**Crystals of space group P3m1 that contain arsenic compared by band gap, effective hole mass and mean nearest-neighbour distance**

We calculated the band gap, effective hole mass and mean nearest-neighbour distance of 6 crystals of space group P3m1 that contain arsenic with LDA, running the calculations in CP2K. The table gathers the results. The mean atomic mass is listed for convenience. It is taken from the formula, not from the calculations.

| crystal | band gap (eV) | hole mass (mₑ) | mean nearest-neighbour distance (Å) | mean atomic mass (u) |
|---|---|---|---|---|
| Al5GaAs3P3 | 1.3 | 0.3 | 2.38 | 43.5 |
| Al2GaAsP2 | 1.3 | 0.3 | 2.36 | 43.4 |
| Al5GaAs6 | 1.3 | 0.2 | 2.44 | 54.5 |
| Al3Ga5As5P3 | 0.9 | 0.2 | 2.39 | 56.1 |
| Al3Sb2As | 0.5 | 0.2 | 2.54 | 66.6 |
| Ga3AlAs4 | 0.6 | 0.1 | 2.43 | 67.0 |

Group the crystals by whether they contain phosphorus. The 3 that do have a mean band gap of 1.2 eV, the others one of 0.8 eV. In this table, band gap and mean atomic mass tend to pull against each other, with a larger band gap in most cases pairing with a lower mean atomic mass. Not every pair follows this rule. Ga3AlAs4 has a larger band gap than Al3Sb2As (0.6 eV against 0.5 eV), yet its mean atomic mass is higher: 67.0 u against 66.6 u.

As a rule, band gaps from LDA come out smaller than the measured ones.